Calculations with LDA in GPAW 26.7.0 gave the density of states near the Fermi level and Fermi velocity shown here. The table contains 13 crystals that contain zinc. Atomic positions and cells were relaxed beforehand with r2SCAN. The mean atomic mass follows directly from the formula of each crystal.

| crystal | structure | DOS within 0.2 eV of the Fermi level (states/eV per atom) | mean Fermi velocity (×10⁵ m/s) | mean atomic mass (u) |
|---|---|---|---|---|
| ZnAu3 | Cmmm | 0.29 | 9.706 | 164.1 |
| ZnPtTeSe | P4/mmm | 0.35 | 9.442 | 116.8 |
| ZnHgP | half-Heusler | 0.56 | 6.989 | 99.0 |
| ZnPbSeS | P4/mmm | 0.21 | 7.433 | 95.9 |
| ZnAg | CsCl type | 0.24 | 14.167 | 86.6 |
| ZnSnSe2 | P4/mmm | 0.23 | 8.182 | 85.5 |
| BaZn2Ni | R3m | 0.67 | 4.548 | 81.7 |
| ZnSe | NiAs type | 0.18 | 3.466 | 72.2 |
| ZnGeAs2 | R3m | 0.17 | 4.723 | 72.0 |
| ZnCuSe2 | R3m | 0.49 | 4.488 | 71.7 |
| ZnAgN | half-Heusler | 0.23 | 3.105 | 62.4 |
| ScZn | CsCl type | 1.00 | 3.251 | 55.2 |
| ZnS | rock salt | 0.28 | 3.688 | 48.7 |

ScZn has the highest density of states near the Fermi level, with 1.00 states/eV per atom. ZnGeAs2 has the lowest, with 0.17 states/eV per atom. The density of states near the Fermi level and the Fermi velocity show no clear relation in this table.